For 14 crystals of space group Cm, the band gaps were calculated with r2SCAN+D3(BJ) using VASP, and the results are given below. The crystal structures were relaxed beforehand with PBEsol. Mean atomic masses come from the formulas, not from the calculations.

| crystal | mean atomic mass (u) | band gap (eV) |
|---|---|---|
| ZnAl4CdO8 | 29.6 | 2.6 |
| InAlSb2 | 96.3 | 0.0 |
| Ga2In4Sb3As3 | 99.1 | 0.0 |
| MgZnSe2 | 61.9 | 2.5 |
| Al2Ga3Sb5 | 87.2 | 0.7 |
| La3Al3N2O6 | 44.4 | 2.9 |
| GaAlN2 | 31.2 | 3.4 |
| AlInO3 | 38.0 | 2.4 |
| AlGa2InO6 | 37.7 | 2.5 |
| In2SiGeO7 | 40.2 | 3.2 |
| Al2GaP2N | 33.3 | 0.8 |
| Cd5SeS4 | 76.9 | 1.4 |
| Al2In3SbAs4 | 82.0 | 0.8 |
| MgZnCdO3 | 41.7 | 1.3 |

Splitting the table gives a mean band gap of 0.4 eV for the 4 crystals that contain antimony and 2.3 eV for all others. Across the table, the mean atomic mass tends to be lower in crystals whose band gap is larger. MgZnSe2 departs from this pattern relative to Al2GaP2N. Its band gap is larger, 2.5 eV against 0.8 eV, while its mean atomic mass is higher, 61.9 u against 33.3 u. La3Al3N2O6 compared with AlInO3 gives a second exception. Its band gap is larger (2.9 eV against 2.4 eV), and its mean atomic mass is nevertheless higher (44.4 u against 38.0 u).